# Density and volume per atom of crystals of space group P4/mmm that contain arsenic

This table brings together 10 crystals of space group P4/mmm that contain arsenic and reports their density and volume per atom, which we compute with r2SCAN in GPAW. The calculations play no part in the mean atomic mass, which the formula already gives.

| crystal | mean atomic mass (u) | density (g/cm³) | volume per atom (Å³) |
|---|---|---|---|
| TlPd5As | 115.91 | 11.587 | 16.6 |
| Al2AsP | 39.96 | 3.860 | 17.2 |
| CaPd2As2 | 80.55 | 6.942 | 19.3 |
| Sc2AsP | 48.95 | 4.131 | 19.7 |
| GaInAs2 | 83.60 | 6.589 | 21.1 |
| RbWAs2F | 87.63 | 6.784 | 21.5 |
| CsZn4AsP2 | 66.41 | 5.002 | 22.0 |
| RbZn4As3 | 71.47 | 5.315 | 22.3 |
| Sr2AsF | 67.29 | 4.266 | 26.2 |
| SrCaAsBr | 70.63 | 3.964 | 29.6 |

The table shows a tendency for the density to increase along with the mean atomic mass. Compare SrCaAsBr with CsZn4AsP2: the mean atomic mass of SrCaAsBr, 70.63 u, exceeds that of CsZn4AsP2, 66.41 u, yet the density of SrCaAsBr, 3.964 g/cm³, is lower than the 5.002 g/cm³ of CsZn4AsP2.

The volume per atom explains why SrCaAsBr is less dense than CsZn4AsP2 although its atoms are heavier: 29.6 Å³ for SrCaAsBr, against 22.0 Å³ for CsZn4AsP2. The density ranges from 3.860 g/cm³ for Al2AsP to 11.587 g/cm³ for TlPd5As.